Gap between filled and empty levels and outward shift of the neighbours of point defects in crystals that contain chlorine

Here, 9 point defects in crystals that contain chlorine are listed with their gap between filled and empty levels and outward shift of the neighbours. Each value was computed with PBEsol in Quantum ESPRESSO.

| crystal | crystal structure | defect | gap between filled and empty levels (eV) | mean outward shift of neighbours (Å) |
|---|---|---|---|---|
| NaMnCl3 | R-3 | Na vacancy, cell of 29 atoms | 0.00 | 0.08 |
| CsAuCl3 | I4/mmm | Cl vacancy (site 1 of 2), cell of 29 atoms | 0.00 | 0.00 |
| CsKHCl | P4mm | Cs vacancy, cell of 31 atoms | 0.00 | 0.21 |
| Cs2SbCl6 | I4_1/amd | Cs vacancy, cell of 35 atoms | 0.00 | 0.07 |
| PbCl2 | fluorite | Cl vacancy, cell of 23 atoms | 0.00 | 0.04 |
| Li3ClO | Pm-3m | O vacancy, cell of 39 atoms | 1.62 | 0.07 |
| Mg3H2Cl4 | I4/mmm | Mg vacancy (6-fold site), cell of 35 atoms | 1.63 | −0.30 |
| Na6S2ClO8F | Fm-3m | S vacancy, cell of 35 atoms | 2.16 | −0.22 |
| K2BrCl | P4/mmm | Cl-on-Br antisite, cell of 32 atoms | 4.35 | −0.05 |

The gap between filled and empty levels and the outward shift of the neighbours seem to move in opposite directions. There may be exceptions to this. Comparing the O vacancy in Li3ClO and the Cl vacancy in CsAuCl3 shows an exception. The gap between filled and empty levels is larger for the O vacancy in Li3ClO (1.62 eV) than for the Cl vacancy in CsAuCl3 (0.00 eV). The outward shift of the neighbours, however, is larger for the O vacancy in Li3ClO (0.07 Å) than for the Cl vacancy in CsAuCl3 (0.00 Å). The Cs vacancy in CsKHCl has an outward shift of the neighbours of 0.21 Å. This is the largest outward shift of the neighbours in the table. The Mg vacancy in Mg3H2Cl4 has the smallest outward shift of the neighbours, at −0.30 Å. The gap between filled and empty levels of the O vacancy in Li3ClO (1.62 eV) is almost equal to that of the Mg vacancy in Mg3H2Cl4 (1.63 eV). Yet the outward shift of the neighbours differs clearly, with 0.07 Å for the O vacancy in Li3ClO and −0.30 Å for the Mg vacancy in Mg3H2Cl4.